For 12 crystals of three elements, the elastic constant C12, elastic constant C44, elastic constant C11 and elastic constant C33 were calculated with LDA in CP2K 2026.2. The values are given below.

| crystal | C12 (GPa) | C44 (GPa) | C11 (GPa) | C33 (GPa) |
|---|---|---|---|---|
| Si2SnC3 (I-4m2) | 28.49 | 196 | 442.8 | 332.05 |
| ZrSnTe (P4/nmm) | 75.38 | 64 | 164.0 | 192.82 |
| CdSnO2 (I4mm) | 102.42 | 23 | 106.5 | 178.39 |
| In2SbP (R-3m) | 52.66 | 39 | 105.2 | 104.43 |
| In2AsP (I-42d) | 51.14 | 41 | 91.3 | 90.90 |
| Pb2TeS (R-3m) | 28.94 | 53 | 98.9 | 79.77 |
| In2TeSe (P4/mmm) | 56.74 | 4 | 82.4 | 78.19 |
| In2BiAs (I-42d) | 38.50 | 29 | 67.9 | 66.99 |
| Sc2Ge2Te5 (P-3m1) | 22.07 | 20 | 88.9 | 61.76 |
| B2TeC (P3m1) | 33.90 | 15 | 308.8 | 54.79 |
| ZrSeS (P3m1) | 28.15 | 13 | 135.3 | 48.52 |
| ZnPbO2 (P4mm) | 125.46 | 7 | 132.9 | 24.71 |

The elastic constant C12 of ZnPbO2, 125.46 GPa, is the highest elastic constant C12 in the table. At the other end stands Sc2Ge2Te5 with 22.07 GPa. The elastic constant C33 does not follow the elastic constant C12 in any clear way here. For Si2SnC3 and Pb2TeS, the elastic constants C12 nearly coincide at 28.49 GPa and 28.94 GPa, whereas the elastic constant C33 is 332.05 GPa for Si2SnC3 and 79.77 GPa for Pb2TeS.